The following table gives calculated surface energy, density of states near the Fermi level and work function for 9 films that contain silicon. The calculations used PBEsol and were carried out in VASP 6.6.1.

```
crystal         crystal structure    film  surface energy (J/m²)  DOS within 0.2 eV of the Fermi level (states/eV per atom)  work function (eV)
Si2GeC(11-20)                P3m1  10.3 Å                    0.3                                                        0.2               4.405
SiGeC(010)                   Imm2   6.8 Å                    1.5                                                        0.2               4.721
NiSi(100)                    Pmmn   8.9 Å                    1.8                                                        0.4               4.835
CoNiSi4(11-20)               R-3m   9.4 Å                    1.8                                                        0.4               5.033
HfPtSi2(010)               Pmn2_1  17.1 Å                    2.0                                                        0.4               3.800
WSiGe(010)                   Pmmn   8.0 Å                    2.2                                                        0.7               4.529
TiTaSi4(100)                 Amm2   3.5 Å                    2.2                                                        1.0               4.715
W3MoSi8(010)                 Immm   3.9 Å                    2.7                                                        1.2               4.489
ZrTiSi2(010)               Pmn2_1  20.1 Å                    2.7                                                        0.5               2.664
```

Sorting by density of states near the Fermi level and by surface energy gives broadly similar orders, since crystals with a higher density of states near the Fermi level tend to have a higher surface energy. A counterexample: TiTaSi4(100) (density of states near the Fermi level 1.0 states/eV per atom, surface energy 2.2 J/m²) and ZrTiSi2(010) (density of states near the Fermi level 0.5 states/eV per atom, surface energy 2.7 J/m²). The density of states near the Fermi level of TiTaSi4(100) is higher, yet its surface energy is lower.